For each of 8 crystals of two elements, the table records the Debye temperature and mean nearest-neighbour distance as calculated with PBE in SIESTA 5.4.2.

```
crystal,structure,elastic Debye temperature (K),mean nearest-neighbour distance (Å)
AlAu3,Cu3Au type,165,2.9030
LaPt2,cubic Laves,263,2.9351
ZnS,zinc blende,295,2.3519
Zn3Mo,Cu3Au type,447,2.7150
Ni5Si3,Cmmm,483,2.3721
GaN,R-3m,562,1.7745
ScN,P6_3/mmc,615,2.1524
ScN,NiAs type,731,2.2638
```

The Debye temperature ranges from 165 K for AlAu3 to 731 K for ScN (NiAs type). A larger mean nearest-neighbour distance generally goes with a lower Debye temperature in this table, with some exceptions. The tendency does not hold for ScN (NiAs type) and GaN. With a mean nearest-neighbour distance of 2.2638 Å, ScN (NiAs type) exceeds GaN (1.7745 Å), while its Debye temperature of 731 K is higher than the 562 K of GaN. A mean Debye temperature of 636 K is found for the 3 crystals that contain nitrogen, and one of 331 K for the remainder.